Calculated band gaps for crystals of two elements

For 13 crystals of two elements, the table reports the band gaps, computed at the LAK level in VASP. Structural relaxation was carried out separately, with rev-vdW-DF2, before the properties were computed. Mean atomic masses are included for reference. They follow from the formula of each crystal.

| crystal | structure | band gap (eV) | mean atomic mass (u) |
|---|---|---|---|
| CoTe2 | Pnnm | 0.000 | 104.7 |
| GaN | zinc blende | 2.449 | 41.9 |
| SiC | P6_3mc | 2.835 | 20.0 |
| MoTe2 | CdI2 type | 0.000 | 117.0 |
| SiC | P-6m2 | 2.110 | 20.0 |
| PtTe2 | CdI2 type | 0.000 | 150.1 |
| SiC | zinc blende | 2.195 | 20.0 |
| GeSe | Pnma | 0.981 | 75.8 |
| CoTe2 | CdI2 type | 0.000 | 104.7 |
| MoS2 | CdI2 type | 0.000 | 53.4 |
| GaN | P6_3/mmc | 1.841 | 41.9 |
| CoTe2 | P6_3/mmc | 0.000 | 104.7 |
| CrCl3 | R-3 | 2.658 | 39.6 |

The 5 crystals that contain tellurium have a mean band gap of 0.000 eV, compared with 1.884 eV for the others. Crystals with a larger band gap tend to have a lower mean atomic mass, although the relation is not strict. One case that departs from this is GaN (zinc blende), whose band gap of 2.449 eV exceeds the 2.110 eV of SiC (P-6m2), while its mean atomic mass of 41.9 u is higher than the 20.0 u of SiC (P-6m2).